Calculated minimum direct gap, density and volume per atom of crystals of four elements

Each row gives one of 7 crystals of four elements. The columns hold the minimum direct gap, density and volume per atom, as calculated with PBEsol in VASP 6.6.1.

| crystal | minimum direct gap (eV) | density (g/cm³) | volume per atom (Å³) |
|---|---|---|---|
| Zr2HfTiO8 (I-4) | 3.5 | 6.9 | 10.8 |
| TaNbAl2O8 (P2) | 3.6 | 6.3 | 10.0 |
| Ge3TeSeS (P3m1) | 0.3 | 5.7 | 22.3 |
| Zn2Cd2TeSe3 (P3m1) | 0.5 | 5.6 | 26.7 |
| Zn2BeSe2S (P3m1) | 1.9 | 4.7 | 19.6 |
| Al2GaInS6 (P-3m1) | 1.0 | 3.6 | 19.6 |
| Al2Ga2InP5 (I-4m2) | 1.2 | 3.6 | 21.2 |

Zn2Cd2TeSe3 has the largest volume per atom in the table, at 26.7 Å³. TaNbAl2O8 has the smallest, at 10.0 Å³. Where the volume per atom is larger, the minimum direct gap is mostly smaller.

Zn2Cd2TeSe3 and Ge3TeSeS do not fit the tendency. The volume per atom is 26.7 Å³ for Zn2Cd2TeSe3 and 22.3 Å³ for Ge3TeSeS. The minimum direct gap is 0.5 eV for Zn2Cd2TeSe3 and 0.3 eV for Ge3TeSeS, so the minimum direct gap of Zn2Cd2TeSe3 is larger. The 3 crystals that contain selenium have a mean volume per atom of 22.9 Å³. The others have a mean of 15.4 Å³.